**Table of effective electron mass and minimum direct gap for crystals of space group Pmmm**

For 6 crystals of space group Pmmm, the effective electron mass and minimum direct gap were computed with LDA using SIESTA 5.4.2, and the results are given in the table. The calculations start from structures previously relaxed with PBEsol. As a quantity determined by the formula, the mean atomic mass is not among the calculated results.

| crystal | mean atomic mass (u) | electron mass (mₑ) | minimum direct gap (eV) |
|---|---|---|---|
| Cs2Pb2Br3Cl3 | 102.6 | 0.188 | 1.440 |
| HfSiGe2O8 | 40.0 | 0.340 | 1.276 |
| ZrHfO4 | 55.6 | 0.733 | 3.442 |
| SrHfTiPbO6 | 61.7 | 0.662 | 2.370 |
| GeSn3O8 | 46.4 | 0.160 | 0.435 |
| HfSnO4 | 60.2 | 0.297 | 1.711 |

At 0.733 mₑ, ZrHfO4 has the largest effective electron mass in the table, and GeSn3O8, at 0.160 mₑ, has the smallest. There is a general tendency for the effective electron mass to be larger when the minimum direct gap is larger. Compared with HfSiGe2O8, Cs2Pb2Br3Cl3 has a larger minimum direct gap (1.440 eV versus 1.276 eV) but a smaller effective electron mass (0.188 mₑ versus 0.340 mₑ), contrary to the general pattern.